### Computed lattice parameter a and density for a set of crystals of space group P-6m2 that contain sulfur

The following table lists 7 crystals of space group P-6m2 that contain sulfur together with their lattice parameter a and density, values that were obtained from PBE+D3(BJ) calculations carried out in GPAW 26.7.0.

```json
[
  {"crystal": "VReS4", "a (Å)": 3.135, "density (g/cm³)": 6.246},
  {"crystal": "VWSe2S2", "a (Å)": 3.208, "density (g/cm³)": 6.915},
  {"crystal": "NbWSe2S2", "a (Å)": 3.273, "density (g/cm³)": 7.207},
  {"crystal": "TaWSe2S2", "a (Å)": 3.290, "density (g/cm³)": 8.430},
  {"crystal": "WSnTeS3", "a (Å)": 3.303, "density (g/cm³)": 6.910},
  {"crystal": "WTeS", "a (Å)": 3.308, "density (g/cm³)": 9.304},
  {"crystal": "ReSnS4", "a (Å)": 3.410, "density (g/cm³)": 6.131}
]
```

Of all the crystals listed, WTeS shows the highest density (9.304 g/cm³), while the lowest density belongs to ReSnS4 (6.131 g/cm³). For the crystals considered here, knowing the density says little about the lattice parameter a, as no consistent relation between them can be seen. Each step down the group in the series VWSe2S2 6.915 g/cm³, NbWSe2S2 7.207 g/cm³, TaWSe2S2 8.430 g/cm³ brings an increase in the density.